Table of minimum direct gap, volume per atom and density for crystals of three elements

For 14 crystals of three elements, the minimum direct gap, volume per atom and density were calculated with PBEsol, using VASP. The table collects the results. Mean atomic masses are given by the formula of each crystal and are not results of the calculations.

```
crystal            minimum direct gap (eV)  mean atomic mass (u)  volume per atom (Å³)  density (g/cm³)
Zn3HgTe4 (Amm2)                        0.5                 113.4                 29.52              6.4
AgAuO (Cmme)                           0.5                 106.9                 17.09             10.4
BaPbO3 (P6_3/mmc)                      1.1                  78.5                 17.39              7.5
NaAg7O4 (R-3m)                         0.7                  70.2                 17.54              6.6
Ce2HfO6 (I4/mmm)                       2.1                  61.6                 12.22              8.4
ScIn3N4 (Pm)                           0.7                  55.7                 15.16              6.1
ScInS3 (P6_3/mmc)                      1.0                  51.2                 22.70              3.7
HfSiO4 (Fmmm)                          4.4                  45.1                 23.47              3.2
HfTi2O6 (C2)                           3.9                  41.1                 20.84              3.3
YNbO4 (I4_1/a)                         4.0                  41.0                 12.11              5.6
SnSiO4 (I4_1/amd)                      2.2                  35.1                 10.70              5.5
RbMgF3 (P6_3/mmc)                      6.9                  33.4                 13.88              4.0
GaB5P6 (P31m)                          0.9                  25.8                 12.74              3.4
SiCO4 (I4_1md)                         4.9                  17.3                  9.51              3.0
```

There is a tendency for the mean atomic mass to be higher in crystals whose density is higher. The tendency does not hold for RbMgF3 and HfSiO4. The density of RbMgF3 is higher (4.0 g/cm³ against 3.2 g/cm³), but its mean atomic mass is lower (33.4 u against 45.1 u). Volume per atom: 23.47 Å³ for HfSiO4, 13.88 Å³ for RbMgF3. This explains why HfSiO4 is less dense than RbMgF3 even with the heavier atoms, because density is mass per atom divided by volume per atom.